**Values of density, lattice parameter a, minimum optical phonon frequency and maximum zone-centre phonon frequency without LO shift calculated for crystals of space group P3_221**

The 6 crystals of space group P3_221 in the table were treated with PET-OMAD-S in UPET, and their density, lattice parameter a, minimum optical phonon frequency and maximum zone-centre phonon frequency without LO shift are given as calculated.

| crystal | density (g/cm³) | a (Å) | min. optical phonon at Γ (cm⁻¹) | max. phonon at Γ, no LO shift (cm⁻¹) |
|---|---|---|---|---|
| SiS2 | 2.4 | 5.681 | 64 | 536.77 |
| Te | 6.7 | 4.343 | 81 | 133.06 |
| Se | 5.5 | 4.022 | 114 | 198.18 |
| S | 2.3 | 4.292 | 123 | 449.96 |
| HgTe | 9.1 | 4.506 | 17 | 168.71 |
| TiO2 | 2.3 | 5.700 | 32 | 966.92 |

Crystals with a higher density tend to have a lower maximum zone-centre phonon frequency without LO shift. SiS2 is an exception: its density is higher than that of S (2.4 g/cm³ against 2.3 g/cm³), yet its maximum zone-centre phonon frequency without LO shift is higher (536.77 cm⁻¹ against 449.96 cm⁻¹).